### Calculated density and minimum optical phonon frequency of crystals of three elements

Here I report calculated density and minimum optical phonon frequency for 12 crystals of three elements. All values come from PW91 calculations carried out in GPAW.

| crystal | structure | density (g/cm³) | min. optical phonon at Γ (cm⁻¹) |
|---|---|---|---|
| LiZnN | half-Heusler | 4.79 | 320 |
| TiNiSn | half-Heusler | 7.14 | 216 |
| HfNiSn | half-Heusler | 10.34 | 165 |
| ScAlN2 | P4/mmm | 4.10 | 162 |
| AlNi2W | Heusler | 10.55 | 144 |
| BaSnO3 | cubic perovskite | 6.97 | 119 |
| BaMgS2 | R-3m | 3.76 | 103 |
| Al2AsP | R3m | 3.00 | 91 |
| In2AsP | P-4m2 | 5.01 | 54 |
| HgCdTe2 | P-4m2 | 6.52 | 20 |
| BaTiO3 | cubic perovskite | 5.94 | -237 |
| YAlN2 | P4/mmm | 4.91 | -308 |

I find the highest minimum optical phonon frequency for LiZnN and the lowest for YAlN2, at 320 cm⁻¹ and -308 cm⁻¹ respectively. In these data, knowing the minimum optical phonon frequency of a crystal says little about its density. A nearly identical minimum optical phonon frequency (165 cm⁻¹ for HfNiSn, 162 cm⁻¹ for ScAlN2) does not imply a similar density: the values are 10.34 g/cm³ and 4.10 g/cm³. Where a phonon frequency in this table is negative, it represents an imaginary mode. I take this as evidence that the structure is not stable in this form.